### Computed outward shift of the neighbours and maximum shift of a host atom for point defects in crystals that contain gallium

Calculations with PBE, carried out in the unnamed code, provide the outward shift of the neighbours and maximum shift of a host atom of the 8 point defects in crystals that contain gallium listed in the table below.

| crystal | crystal structure | defect | mean outward shift of neighbours (Å) | max. shift of a host atom (Å) |
|---|---|---|---|---|
| Ga2In3As2P3 | Cm | P-on-As antisite (site 1 of 2), cell of 30 atoms | -0.067 | 0.1 |
| GaInAs2 | R3m | In-on-Ga antisite (site 1 of 2), cell of 32 atoms | 0.114 | 0.1 |
| GaIn2SbAs2 | P3m1 | In-on-As antisite (site 3 of 4), cell of 48 atoms | 0.097 | 0.1 |
| AlGa2In2As5 | R3m | Al-on-As antisite (next to 1 Al and 3 In), cell of 40 atoms | 0.045 | 0.2 |
| Sc2GaInO6 | R3 | Ga-on-In antisite, cell of 40 atoms | -0.119 | 0.2 |
| CaGa4O7 | C2/c | O vacancy (site 3 of 4), cell of 23 atoms | -0.206 | 0.3 |
| GaSb | zinc blende | Ga vacancy, cell of 31 atoms | -0.358 | 0.4 |
| Ga2SbAs | R3m | Sb vacancy, cell of 27 atoms | -0.322 | 0.6 |

Among these crystals, the outward shift of the neighbours is largest for the In-on-Ga antisite in GaInAs2 (0.114 Å) and smallest for the Ga vacancy in GaSb (-0.358 Å). Crystals with a larger maximum shift of a host atom tend to have a smaller outward shift of the neighbours, although the relation is not strict. The Al-on-As antisite in AlGa2In2As5 departs from this tendency: its maximum shift of a host atom is larger than that of the P-on-As antisite in Ga2In3As2P3 (0.2 Å against 0.1 Å), yet its outward shift of the neighbours is larger (0.045 Å against -0.067 Å). Among the 5 crystals that contain indium, the outward shift of the neighbours averages 0.014 Å, whereas the remaining crystals average -0.295 Å.